For 9 crystals that contain nitrogen, band gaps were computed using evGW@r2SCAN in VASP, and the results are collected below. Before these calculations, all structures had been relaxed using r2SCAN. Unlike the other columns, the mean atomic mass needs no calculation, only the formula.

| crystal | band gap (eV) | mean atomic mass (u) |
|---|---|---|
| CuBC4N4 (P-43m) | 6.307 | 17.84 |
| NaN3 (C2/m) | 8.674 | 16.25 |
| LaN (rock salt) | 0.416 | 76.46 |
| YN (rock salt) | 0.900 | 51.46 |
| AlB2N3 (Imm2) | 4.863 | 15.10 |
| AlGa2N3 (Imm2) | 4.402 | 34.74 |
| Al3As2N (I-4m2) | 1.309 | 40.80 |
| LiN3 (C2/m) | 7.964 | 12.24 |
| AlIn2N3 (Imm2) | 1.617 | 49.77 |

At 8.674 eV, the band gap of NaN3 is the largest in the set, while LaN sits at the bottom with 0.416 eV. Crystals with a higher mean atomic mass mostly have a smaller band gap, though not in every case. CuBC4N4 and AlB2N3 go against this: CuBC4N4 has the higher mean atomic mass (17.84 u against 15.10 u), yet its band gap is larger, 6.307 eV against 4.863 eV.